**Table of lattice parameter a and estimated Vickers hardness for crystals of space group Imm2**

The data set covers 7 crystals of space group Imm2. Their lattice parameter a and estimated Vickers hardness are computed values, from LDA calculations run in CP2K 2026.2.

\begin{tabular}{lrr}
\hline
crystal & a (Å) & estimated Vickers hardness (GPa) \\
\hline
Si3Ge5Sn2 & 4.0182 & 7.7 \\
Al3As2P & 3.9359 & 6.8 \\
Al3Sb2P & 4.1550 & 5.6 \\
Ga3As2P & 3.9216 & 7.4 \\
AlIn4AsP4 & 4.1002 & 5.3 \\
Al3PN2 & 3.2846 & 12.9 \\
In3As2P & 4.2284 & 4.5 \\
\hline
\end{tabular}

In most cases, the entries with a larger lattice parameter a are those with a lower estimated Vickers hardness. One counter-example is Si3Ge5Sn2, whose lattice parameter a of 4.0182 Å is larger than the 3.9359 Å of Al3As2P. Even so, its estimated Vickers hardness is higher, at 7.7 GPa compared with 6.8 GPa.